Crystals of space group P-6 that contain boron, calculated elastic constant C12 and lattice parameter a

Listed below are 9 crystals of space group P-6 that contain boron together with their elastic constant C12 and lattice parameter a. All values were calculated with PET-OMat-S using UPET 0.3.1.

| crystal | C12 (GPa) | a (Å) |
|---|---|---|
| Ti6AlBSb | 75 | 7.0518 |
| Hf6AlBSb | 60 | 7.5245 |
| Zr6SiSnB | 74 | 7.5281 |
| Hf6SiSnB | 74 | 7.4787 |
| Ti6SiSnB | 82 | 6.9804 |
| Sc6SiSnB | 46 | 7.5366 |
| AlPd6BBi | 119 | 7.1104 |
| Cr6SiSnB | 137 | 6.5457 |
| Mn6AlBSb | 86 | 6.5319 |

Lattice parameter a and elastic constant C12 tend to run in opposite directions: where the lattice parameter a is larger, the elastic constant C12 is mostly lower. AlPd6BBi and Ti6SiSnB go against this. Although the lattice parameter a of AlPd6BBi (7.1104 Å) is larger than that of Ti6SiSnB (6.9804 Å), a higher elastic constant C12 is obtained for AlPd6BBi: 119 GPa against 82 GPa.

The lattice parameter a of Sc6SiSnB, 7.5366 Å, is the largest value in the table. At the other end, 6.5319 Å is obtained for Mn6AlBSb. The lattice parameter a does not follow a single direction down the group (Ti6SiSnB 6.9804 Å, Zr6SiSnB 7.5281 Å, Hf6SiSnB 7.4787 Å). Cr6SiSnB and Mn6AlBSb have nearly the same lattice parameter a (6.5457 Å and 6.5319 Å) but clearly different elastic constant C12 values (137 GPa and 86 GPa).